I calculated the density and volume per atom of 7 crystals that contain gadolinium with PET-OMat-S, using UPET 0.3.1, and collected the results in the table below. The column with the mean atomic mass comes from the formulas, not from the calculations.

```
crystal,structure,density (g/cm³),volume per atom (Å³),mean atomic mass (u)
GdAg,CsCl type,8.8,25.0,133
GdPt3,Cu3Au type,17.2,17.9,186
GdOs2Si2,I4/mmm,11.5,17.1,119
GdCo2Ge2,I4/mmm,8.6,16.2,84
GdNi2Si2,I4/mmm,7.2,15.2,66
GdC2,I4/mmm,6.9,14.6,60
GdB2C2,P4/mbm,6.4,10.5,41
```

I find the largest volume per atom for GdAg (25.0 Å³) and the smallest volume per atom for GdB2C2 (10.5 Å³). Most crystals with a higher mean atomic mass also come out with a larger volume per atom. This does not hold for GdPt3 and GdAg: GdPt3 has the higher mean atomic mass of the two, 186 u against 133 u, and still the smaller volume per atom, 17.9 Å³ against 25.0 Å³.